### Worked example: effective hole mass, effective electron mass and band gap of crystals that contain calcium

Using CP2K at the LDA level, we computed the effective hole mass, effective electron mass and band gap of 7 crystals that contain calcium. The table collects these results. Keep in mind that the geometries come from a PBEsol relaxation carried out beforehand. The mean atomic mass is included for comparison. It is taken from the formula and does not depend on the calculations.

```
crystal            hole mass (mₑ)  electron mass (mₑ)  band gap (eV)  mean atomic mass (u)
CaH12Br2O6 (P321)           1.286                0.39            4.3                    15
Ca2Zn3O5 (R3m)              0.957                0.24            1.2                    36
CaCO3 (R-3c)                2.314                1.78            5.0                    20
CaH12Cl2O6 (P321)           1.722                0.44            5.4                    10
CaMg2Sb2 (P-3m1)            0.196                0.27            0.8                    66
CaMoS4 (I4_1/a)             1.065                0.80            0.4                    44
CaZn2As2 (P-3m1)            0.135                0.19            0.4                    64
```

Compare the band gap with the mean atomic mass: where the first is larger, the second is usually lower. CaMg2Sb2 and CaMoS4 go against this. The band gap is larger for CaMg2Sb2 (0.8 eV) than for CaMoS4 (0.4 eV), whereas the mean atomic mass of CaMg2Sb2, 66 u, is higher than that of CaMoS4, 44 u. Split the table into the 4 crystals that contain oxygen and the rest. The mean band gap is 4.0 eV in the first group and 0.5 eV in the second.